Calculated surface energy and work function for films with (10-10) faces that contain carbon

The surface energy and work function of 11 films with (10-10) faces that contain carbon follow. They were calculated with Quantum ESPRESSO 7.5, using PBEsol.

```json
[
  {"crystal": "NbSiC2(10-10)", "crystal structure": "P6_3mc", "film": "13.9 Å", "surface energy (J/m²)": 1.6, "work function (eV)": 4.75},
  {"crystal": "Zr2AlC(10-10)", "crystal structure": "P6_3/mmc", "film": "14.2 Å", "surface energy (J/m²)": 2.4, "work function (eV)": 3.77},
  {"crystal": "TiNbAlC(10-10)", "crystal structure": "P-3m1", "film": "5.3 Å", "surface energy (J/m²)": 2.8, "work function (eV)": 4.39},
  {"crystal": "Zr3CN2(10-10)", "crystal structure": "P-3m1", "film": "11.3 Å", "surface energy (J/m²)": 3.0, "work function (eV)": 3.56},
  {"crystal": "Hf2HC(10-10)", "crystal structure": "R-3m", "film": "5.7 Å", "surface energy (J/m²)": 3.0, "work function (eV)": 3.94},
  {"crystal": "Hf3CN2(10-10)", "crystal structure": "P6_322", "film": "14.2 Å", "surface energy (J/m²)": 3.3, "work function (eV)": 3.83},
  {"crystal": "Nb2C(10-10)", "crystal structure": "CdI2 type", "film": "5.4 Å", "surface energy (J/m²)": 3.3, "work function (eV)": 3.46},
  {"crystal": "TaNb2C3(10-10)", "crystal structure": "P-3m1", "film": "8.2 Å", "surface energy (J/m²)": 3.5, "work function (eV)": 4.13},
  {"crystal": "Ta2NbC3(10-10)", "crystal structure": "P-3m1", "film": "5.4 Å", "surface energy (J/m²)": 3.7, "work function (eV)": 4.32},
  {"crystal": "Ta2C(10-10)", "crystal structure": "CdI2 type", "film": "5.4 Å", "surface energy (J/m²)": 3.8, "work function (eV)": 3.76},
  {"crystal": "HfTaC2(10-10)", "crystal structure": "R-3m", "film": "5.5 Å", "surface energy (J/m²)": 4.0, "work function (eV)": 4.23}
]
```

- The largest work function belongs to NbSiC2(10-10), at 4.75 eV. The smallest work function belongs to Nb2C(10-10), at 3.46 eV.
- There is no clear link between the surface energy and the work function in these data.
- Split the table. The 5 crystals that contain niobium average 4.21 eV in work function. The others average 3.85 eV.